### Computed values: density, mean nearest-neighbour distance and formation energy of crystals of two elements

In this example, MACE 0.3.16 and MACE-MPA-0 were used to calculate the density, mean nearest-neighbour distance and formation energy for 15 crystals of two elements, and the results are collected in the table below.

| crystal | structure | density (g/cm³) | mean nearest-neighbour distance (Å) | formation energy (eV/atom) |
|---|---|---|---|---|
| CoRu | Cmmm | 10.220 | 2.5598 | 0.394 |
| SiSn | rock salt | 5.486 | 2.8112 | 0.320 |
| Ge4Sn | C2/m | 5.311 | 2.5157 | 0.035 |
| Ag2S | Cmce | 7.072 | 2.5913 | 0.023 |
| CaMg | Cmmm | 1.700 | 3.2947 | -0.054 |
| VW2 | Fmmm | 15.029 | 2.6691 | -0.072 |
| Al3Cu2 | R-3m | 4.841 | 2.5992 | -0.093 |
| Mg3Ru2 | P4_132 | 5.411 | 2.7321 | -0.099 |
| Ni3Mo | Pmmn | 9.428 | 2.5478 | -0.100 |
| TaMo3 | P4/mmm | 11.940 | 2.7665 | -0.111 |
| AlFe3 | Fm-3m | 6.694 | 2.5025 | -0.202 |
| AlNi | P3m1 | 5.554 | 2.4466 | -0.272 |
| ZrTe | Pnma | 7.412 | 2.8886 | -0.899 |
| Ba4Bi3 | I-43d | 6.070 | 3.6006 | -0.933 |
| SrO2 | I4_1/amd | 3.314 | 2.1418 | -1.375 |

The highest density belongs to VW2, at 15.029 g/cm³. At the other end sits CaMg, whose density of 1.700 g/cm³ is the lowest in the table. It is worth checking whether density and mean nearest-neighbour distance are related. For these crystals, no clear link can be seen.